Calculated electron affinity, mean nearest-neighbour distance and band gap of films with (11-20) faces

Below are 14 films with (11-20) faces with their electron affinity, mean nearest-neighbour distance and band gap. The values come from PBE+D3 calculations run in CP2K 2026.2.

```json
[
  {"crystal": "LaLuO3(11-20)", "crystal structure": "P3m1", "film": "7.5 Å", "electron affinity (eV)": 1.3, "mean nearest-neighbour distance (Å)": 2.19, "band gap (eV)": 2.8},
  {"crystal": "Zn3SeS2(11-20)", "crystal structure": "P3m1", "film": "5.8 Å", "electron affinity (eV)": 3.5, "mean nearest-neighbour distance (Å)": 2.31, "band gap (eV)": 2.3},
  {"crystal": "CdPbS2(11-20)", "crystal structure": "R-3m", "film": "8.0 Å", "electron affinity (eV)": 3.5, "mean nearest-neighbour distance (Å)": 2.63, "band gap (eV)": 1.2},
  {"crystal": "BaGeF6(11-20)", "crystal structure": "R-3m", "film": "7.5 Å", "electron affinity (eV)": 3.5, "mean nearest-neighbour distance (Å)": 1.96, "band gap (eV)": 5.6},
  {"crystal": "HgCdTe2(11-20)", "crystal structure": "P3m1", "film": "6.9 Å", "electron affinity (eV)": 3.8, "mean nearest-neighbour distance (Å)": 2.81, "band gap (eV)": 1.4},
  {"crystal": "InSb(11-20)", "crystal structure": "wurtzite", "film": "11.7 Å", "electron affinity (eV)": 3.9, "mean nearest-neighbour distance (Å)": 2.85, "band gap (eV)": 0.7},
  {"crystal": "Si2GeSnC2(11-20)", "crystal structure": "P3m1", "film": "3.5 Å", "electron affinity (eV)": 4.0, "mean nearest-neighbour distance (Å)": 1.93, "band gap (eV)": 0.5},
  {"crystal": "Ge2SnPb(11-20)", "crystal structure": "P3m1", "film": "8.9 Å", "electron affinity (eV)": 4.3, "mean nearest-neighbour distance (Å)": 2.72, "band gap (eV)": 0.2},
  {"crystal": "CdHgSeS(11-20)", "crystal structure": "R3m", "film": "6.5 Å", "electron affinity (eV)": 4.4, "mean nearest-neighbour distance (Å)": 2.56, "band gap (eV)": 1.2},
  {"crystal": "Ga2In2SbAsN2(11-20)", "crystal structure": "–", "film": "8 Å, Sb at the surface", "electron affinity (eV)": 4.4, "mean nearest-neighbour distance (Å)": 2.12, "band gap (eV)": 0.4},
  {"crystal": "GaInSbP(11-20)", "crystal structure": "R3m", "film": "6.4 Å", "electron affinity (eV)": 4.5, "mean nearest-neighbour distance (Å)": 2.49, "band gap (eV)": 0.4},
  {"crystal": "GaInAsN(11-20)", "crystal structure": "–", "film": "8 Å, As at the surface", "electron affinity (eV)": 4.5, "mean nearest-neighbour distance (Å)": 2.10, "band gap (eV)": 0.6},
  {"crystal": "Ga2AsN(11-20)", "crystal structure": "R3m", "film": "5.5 Å", "electron affinity (eV)": 4.6, "mean nearest-neighbour distance (Å)": 2.07, "band gap (eV)": 0.3},
  {"crystal": "Ga2In2AsPN2(11-20)", "crystal structure": "–", "film": "8 Å, P at the surface", "electron affinity (eV)": 4.7, "mean nearest-neighbour distance (Å)": 2.09, "band gap (eV)": 0.6}
]
```

The band gap ranges from 0.2 eV for Ge2SnPb(11-20) to 5.6 eV for BaGeF6(11-20). There is a broad trend in the table. A larger band gap tends to go with a smaller electron affinity, though not in every case. Compare Ga2In2AsPN2(11-20) with Ge2SnPb(11-20). With 0.6 eV against 0.2 eV, Ga2In2AsPN2(11-20) has the larger band gap. Its electron affinity, however, is larger, at 4.7 eV against 4.3 eV. The 5 crystals that contain gallium have a mean band gap of 0.5 eV. For the others, the mean is 1.8 eV.